### Crystals that contain titanium and their calculated minimum direct gaps

The minimum direct gaps given below for 11 crystals that contain titanium come from calculations with RPBE in SIESTA. All structures were relaxed with PBE before these calculations. The column of mean atomic masses is derived from the formulas, not from the calculations.

| crystal | structure | mean atomic mass (u) | minimum direct gap (eV) |
|---|---|---|---|
| Zr2HfTiO8 | I-4 | 45 | 3.46 |
| BaSrTi2O6 | P4/mmm | 42 | 1.99 |
| Ba3HfTi2O9 | P4mm | 55 | 2.06 |
| TiSiC2 | P6_3mc | 25 | 1.27 |
| HfTi2Pb3O9 | P4mm | 69 | 2.85 |
| Ba2TiSnO6 | Pmm2 | 54 | 2.17 |
| Ba2HfTiO6 | Pmm2 | 60 | 2.83 |
| HfTi3O8 | P2/m | 38 | 1.95 |
| Ba2TiSnO6 | P4/mmm | 54 | 2.55 |
| HfTi2Si3C6 | P31m | 36 | 1.19 |
| TiMnO3 | R-3 | 30 | 1.58 |

On the whole, crystals with a higher mean atomic mass also tend to have a larger minimum direct gap, although the trend is not without exceptions. A counterexample is Ba3HfTi2O9, whose mean atomic mass (55 u) is higher than that of Zr2HfTiO8 (45 u) but whose minimum direct gap (2.06 eV) is smaller than the value for Zr2HfTiO8 (3.46 eV). The largest minimum direct gap in the table belongs to Zr2HfTiO8, at 3.46 eV, while HfTi2Si3C6 has the smallest, at 1.19 eV.